Calculated distance to the site's neighbours and change in volume per atom of antimony-doped crystals

Here we look at 6 antimony-doped crystals. For each one, the table gives the distance to the site's neighbours and change in volume per atom, calculated with PET-MAD-S 1.6 using UPET 0.3.1.

| crystal | crystal structure | defect | mean distance to neighbours (Å) | change in volume (%) |
|---|---|---|---|---|
| C | diamond | Sb-doped, cell of 32 atoms | 1.904 | 9.73 |
| Cu | fcc | Sb-doped, cell of 27 atoms | 2.632 | 3.85 |
| SiC | R3m | Sb-doped, cell of 40 atoms | 2.052 | 2.33 |
| Ga4As3P | P-43m | Sb-doped, cell of 32 atoms | 2.599 | 2.25 |
| Si3Ge5 | P3m1 | Sb-doped, cell of 32 atoms | 2.612 | 1.77 |
| HgTe | zinc blende | Sb-doped, cell of 32 atoms | 2.730 | -0.17 |

The change in volume per atom and the distance to the site's neighbours tend to move in opposite directions: where the change in volume per atom is larger, the distance to the site's neighbours is mostly smaller. Sb-doped Cu and Sb-doped Ga4As3P go against this. With 3.85 %, Sb-doped Cu has the larger change in volume per atom (for Sb-doped Ga4As3P it is 2.25 %), but the distance to the site's neighbours of Sb-doped Cu, 2.632 Å, is larger than that of Sb-doped Ga4As3P, 2.599 Å. Of all the crystals in the table, Sb-doped HgTe has the largest distance to the site's neighbours, 2.730 Å, and Sb-doped C has the smallest, 1.904 Å.